Using LDA in VASP, entropy at 298 K and elastic constant C44 were calculated for 9 crystals of space group R-3m, and the table gives the results.

```json
[
  {"crystal": "NaCoO2", "entropy at 298 K (J/(K·mol of atoms))": 14, "C44 (GPa)": 88.0},
  {"crystal": "NaRhO2", "entropy at 298 K (J/(K·mol of atoms))": 17, "C44 (GPa)": 64.5},
  {"crystal": "CdGeN2", "entropy at 298 K (J/(K·mol of atoms))": 21, "C44 (GPa)": 51.5},
  {"crystal": "NaInO2", "entropy at 298 K (J/(K·mol of atoms))": 21, "C44 (GPa)": 49.6},
  {"crystal": "NaYS2", "entropy at 298 K (J/(K·mol of atoms))": 30, "C44 (GPa)": 30.6},
  {"crystal": "NaYSe2", "entropy at 298 K (J/(K·mol of atoms))": 36, "C44 (GPa)": 26.5},
  {"crystal": "Ca2PI", "entropy at 298 K (J/(K·mol of atoms))": 35, "C44 (GPa)": 24.9},
  {"crystal": "Ca2AsI", "entropy at 298 K (J/(K·mol of atoms))": 38, "C44 (GPa)": 23.4},
  {"crystal": "CuScO2", "entropy at 298 K (J/(K·mol of atoms))": 22, "C44 (GPa)": 18.1}
]
```

As a rule, a higher elastic constant C44 goes with a lower entropy at 298 K in this table. Compare NaYSe2 with CuScO2: NaYSe2 has the higher elastic constant C44, 26.5 GPa against 18.1 GPa, and still its entropy at 298 K (36 J/(K·mol of atoms)) is higher than that of CuScO2 (22 J/(K·mol of atoms)). The 4 crystals that contain oxygen have a mean elastic constant C44 of 55.0 GPa, the others one of 31.4 GPa. NaCoO2 shows the highest elastic constant C44 here (88.0 GPa), CuScO2 the lowest (18.1 GPa).